# Calculated minimum optical phonon frequency and elastic constant C44 for crystals that contain aluminium

The table lists minimum optical phonon frequency and elastic constant C44 for 8 crystals that contain aluminium. All values were calculated with PET-OMat-S in UPET 0.3.1.

| crystal | structure | min. optical phonon at Γ (cm⁻¹) | C44 (GPa) |
|---|---|---|---|
| Al2Pt | antifluorite | 216 | 25.27 |
| Al2CoRu | P4/mmm | 175 | 120.91 |
| Ti2Al5Co | P4/mmm | 141 | 89.66 |
| Mn3Al2Co3 | P-4m2 | 131 | 96.20 |
| Al3NiCuRu | P3m1 | 124 | 25.08 |
| Ti6AlNi | Pm-3 | 123 | 35.14 |
| ZnAl3Pt12 | P4/mmm | 42 | 94.16 |
| La6AlSb | P4/mmm | 38 | 28.44 |

There is no clear pattern between the minimum optical phonon frequency and the elastic constant C44 in this data. For minimum optical phonon frequency, Al2Pt leads with 216 cm⁻¹. La6AlSb comes last with 38 cm⁻¹.